# A computational survey of mean nearest-neighbour distances in crystals that contain sulfur

For 9 crystals that contain sulfur, the mean nearest-neighbour distances were determined by calculation. The method was SevenNet-l3i5 and the code was SevenNet. The mean atomic mass listed in the table is obtained from the composition alone and not from the calculations.

| crystal | structure | mean atomic mass (u) | mean nearest-neighbour distance (Å) |
|---|---|---|---|
| Cd2Hg2SeS3 | P3m1 | 100 | 2.602 |
| Zr2SN2 | Immm | 49 | 2.266 |
| MnBeSeS | Pmm2 | 44 | 2.267 |
| Sr4Cu4Se2SOF4 | I4mm | 55 | 2.399 |
| VS | Pnma | 42 | 2.332 |
| Cd2SeS | P4/mmm | 84 | 2.814 |
| CoSbS | P2_13 | 71 | 2.397 |
| ZrSiGeS6 | P2 | 43 | 2.210 |
| Ni2SbPS2 | P2_1 | 56 | 2.274 |

Of the crystals considered, Cd2SeS has the largest mean nearest-neighbour distance, at 2.814 Å, whereas ZrSiGeS6 has the smallest, at 2.210 Å. In broad terms, the mean nearest-neighbour distance tends to be larger where the mean atomic mass is higher. Comparing Zr2SN2 with VS illustrates a departure from the trend. With a mean atomic mass of 49 u against 42 u, Zr2SN2 might be expected to follow the pattern, yet its mean nearest-neighbour distance of 2.266 Å is smaller than the 2.332 Å found for VS.